# Calculated electron affinity and minimum direct gap for films that contain oxygen

Here you will find calculated values of the electron affinity and minimum direct gap for 6 films that contain oxygen. The calculations were done with rVV10 in VASP. Before these calculations, all structures were relaxed with a different method, r2SCAN.

| crystal | crystal structure | film | electron affinity (eV) | minimum direct gap (eV) |
|---|---|---|---|---|
| Ba2SnPbO6(100) | I4/m | 8.9 Å | 5.6 | 0.584 |
| In2O3(0001) | R-3c | 9.7 Å | 5.1 | 1.321 |
| LiInO2(110) | I4_1/amd | 4.6 Å | 4.2 | 1.206 |
| HfTiO4(010) | P2_12_12 | 7.6 Å | 4.1 | 2.527 |
| ThGeO4(110) | I4_1/amd | 12.8 Å | 3.8 | 3.371 |
| SrSO3(010) | P2_1/m | 10.5 Å | 1.9 | 4.058 |

In most cases, a crystal whose minimum direct gap is larger has an electron affinity that is smaller, although there are exceptions. Not every pair follows the trend. In2O3(0001), whose minimum direct gap is larger than that of LiInO2(110) (1.321 eV versus 1.206 eV), has an electron affinity of 5.1 eV, which is larger than the 4.2 eV found for LiInO2(110). The largest minimum direct gap in the table belongs to SrSO3(010), at 4.058 eV. The smallest belongs to Ba2SnPbO6(100), at 0.584 eV.